**Calculated values of density, band gap and lattice parameter a across crystals of space group P-4 that contain nitrogen**

This table summarises the density, band gap and lattice parameter a of 7 crystals of space group P-4 that contain nitrogen. Each value comes from a PBE calculation run in VASP.

```
crystal      density (g/cm³)  band gap (eV)  a (Å)
AlGa3As4N8              5.22          0.000   4.39
AlGa3In4N8              6.15          0.482   4.78
Al3Ga3In2N8             5.33          1.626   4.62
Y4AlGa3N8               5.12          1.927   5.18
Al4Ga3InN8              4.85          2.272   4.54
Sc4AlGa3N8              4.21          2.539   4.71
Al5Ga3N8                4.28          3.007   4.46
```

The lattice parameter a ranges from 4.39 Å for AlGa3As4N8 to 5.18 Å for Y4AlGa3N8. The density does not appear to follow the lattice parameter a in any consistent way here.